**Volume per atom and density across crystals of space group Cm that contain carbon**

Using VASP and r2SCAN, the volume per atom and density were calculated for 21 crystals of space group Cm that contain carbon, as listed in the table below. The column for the mean atomic mass is taken from the formula rather than from the calculations.

<table>
<tr><th>crystal</th><th>mean atomic mass (u)</th><th>volume per atom (Å³)</th><th>density (g/cm³)</th></tr>
<tr><td>Ta2W3MoC6</td><td>90</td><td>10.75</td><td>13.93</td></tr>
<tr><td>Si4GeSnC6</td><td>31</td><td>11.48</td><td>4.53</td></tr>
<tr><td>Ta2CrW3C6</td><td>86</td><td>10.45</td><td>13.74</td></tr>
<tr><td>Si2GeC2</td><td>31</td><td>12.29</td><td>4.13</td></tr>
<tr><td>V2W2BC3</td><td>65</td><td>9.55</td><td>11.22</td></tr>
<tr><td>Si4GePb2C5</td><td>55</td><td>14.15</td><td>6.45</td></tr>
<tr><td>Ge3SnPb3C</td><td>121</td><td>27.33</td><td>7.37</td></tr>
<tr><td>Ge4SnC</td><td>70</td><td>20.88</td><td>5.58</td></tr>
<tr><td>Si5Sn2C3</td><td>41</td><td>15.85</td><td>4.34</td></tr>
<tr><td>Ta2Nb4C3</td><td>86</td><td>14.02</td><td>10.13</td></tr>
<tr><td>Si8Ge3C</td><td>38</td><td>19.86</td><td>3.17</td></tr>
<tr><td>WMo2C3</td><td>69</td><td>10.41</td><td>10.95</td></tr>
<tr><td>Si2GeSnC2</td><td>45</td><td>15.19</td><td>4.95</td></tr>
<tr><td>Zr2Hf4C5N</td><td>81</td><td>12.50</td><td>10.74</td></tr>
<tr><td>HfTiCN</td><td>63</td><td>11.00</td><td>9.52</td></tr>
<tr><td>ZrSi5Ge4C2</td><td>46</td><td>18.20</td><td>4.15</td></tr>
<tr><td>GeSn6C</td><td>100</td><td>28.29</td><td>5.85</td></tr>
<tr><td>TaNb2VC2</td><td>74</td><td>13.28</td><td>9.20</td></tr>
<tr><td>Zr2Hf4CS5</td><td>89</td><td>16.84</td><td>8.78</td></tr>
<tr><td>Ta2W4CN5</td><td>98</td><td>10.48</td><td>15.57</td></tr>
<tr><td>GeSnC2</td><td>54</td><td>13.88</td><td>6.44</td></tr>
</table>

The volume per atom mostly falls as the density rises. Ge3SnPb3C does not fit this tendency. Its density is higher than that of Si2GeC2 (7.37 g/cm³ against 4.13 g/cm³), yet its volume per atom is larger (27.33 Å³ against 12.29 Å³).

The atoms in Ge3SnPb3C are heavier on average than those in Si2GeC2, with 121 u against 31 u. That is why Ge3SnPb3C ends up denser despite its larger volume per atom, since density is mean atomic mass over volume per atom. The volume per atom ranges from 9.55 Å³ for V2W2BC3 up to 28.29 Å³ for GeSn6C.